### A table of point defects in crystals that contain scandium with their change in volume per atom and distance to the site's neighbours

We consider 13 point defects in crystals that contain scandium. Their change in volume per atom and distance to the site's neighbours, given in the table, are results of HSE06 calculations carried out in the unnamed plane-wave code.

| crystal | crystal structure | defect | change in volume (%) | mean distance to neighbours (Å) |
|---|---|---|---|---|
| Sc6TeO12 | R-3 | In-doped, cell of 38 atoms | 0.75 | 2.177 |
| Sc5Ge3 | P6_3/mcm | Al-doped, cell of 32 atoms | 0.79 | 3.003 |
| Sc2S3 | Fddd | Cd-doped, cell of 40 atoms | 0.37 | 2.687 |
| Sc2Ge2O7 | C2/m | S-doped, cell of 33 atoms | 2.06 | 2.107 |
| Sc8ZrN6 | R-3 | 5.56% O | −0.16 | 2.262 |
| Sc2Se3 | R-3 | Sn-doped, cell of 40 atoms | 0.74 | 2.808 |
| ScZrAgS4 | Imma | O-doped, cell of 28 atoms | −1.51 | 2.346 |
| Sc3InN | Pm-3m | Sn-doped, cell of 35 atoms | −0.17 | 3.146 |
| ScTaO4 | P2/c | 12.5% Ir | −0.35 | 1.963 |
| Sc2C | CdI2 type | 5.56% Ge | 2.18 | 2.542 |
| Sc4Ge3 | I-43d | Si-doped, cell of 28 atoms | −0.24 | 2.850 |
| ScInTe2 | R3m | Sb-doped, cell of 28 atoms | −0.98 | 2.958 |
| Sc9ZrIn2 | P4/mmm | 5.56% Hf | −0.45 | 3.179 |

In this table, the distance to the site's neighbours and the change in volume per atom show no clear relation to each other. The distance to the site's neighbours ranges from 1.963 Å for ScTaO4 with 12.5% Ir to 3.179 Å for Sc9ZrIn2 with 5.56% Hf. The 3 crystals that contain oxygen have a mean distance to the site's neighbours of 2.082 Å, the others one of 2.778 Å.